The table lists 8 crystals that contain strontium with their Debye temperature, bulk modulus and minimum direct gap. Every value comes from my LDA calculations in SIESTA 5.4.2.

| crystal | structure | elastic Debye temperature (K) | bulk modulus (GPa) | minimum direct gap (eV) |
|---|---|---|---|---|
| SrPbSe2 | R-3m | 231 | 54 | 1.4 |
| BaSrW2O8 | I-4 | 289 | 78 | 4.4 |
| BaSrH4 | P4/mmm | 316 | 37 | 0.6 |
| Sr2CaMoO6 | Fm-3m | 475 | 143 | 2.1 |
| SrHfO3 | cubic perovskite | 535 | 190 | 3.9 |
| SrZrO3 | cubic perovskite | 596 | 177 | 3.5 |
| SrTiO3 | I4/mcm | 653 | 198 | 1.9 |
| Sr2VAlO6 | Fm-3m | 736 | 198 | 1.4 |

There is no pattern I can make out linking minimum direct gap to bulk modulus for these crystals. The minimum direct gap ranges from 0.6 eV for BaSrH4 up to 4.4 eV for BaSrW2O8.